## Formation energy and effective electron mass of crystals that contain nitrogen

The table below lists formation energy and effective electron mass for 7 crystals that contain nitrogen. All values were calculated with LDA in CP2K 2026.2.

| crystal | formation energy (eV/atom) | electron mass (mₑ) |
|---|---|---|
| ScAl2N3 (I-4m2) | -1.764 | 0.45 |
| SiGe3N4O2 (P1) | -1.170 | 0.41 |
| AlGa5N6 (P31m) | -0.969 | 0.21 |
| Y2C3N6 (C2/m) | -1.068 | 0.74 |
| GaB5P3N3 (Amm2) | -0.192 | 0.14 |
| ScGaN2 (R-3m) | -1.351 | 0.49 |
| AlGa3B2N6 (Cm) | -0.620 | 0.39 |

Crystals with a larger effective electron mass mostly have a lower formation energy. It is a tendency, not a strict rule. Compare Y2C3N6 with ScAl2N3. Y2C3N6 has the larger effective electron mass of the two, 0.74 mₑ against 0.45 mₑ. Its formation energy is still higher, -1.068 eV/atom against -1.764 eV/atom. The mean formation energy is -0.783 eV/atom for the 4 crystals that contain gallium. It is -1.334 eV/atom for all others.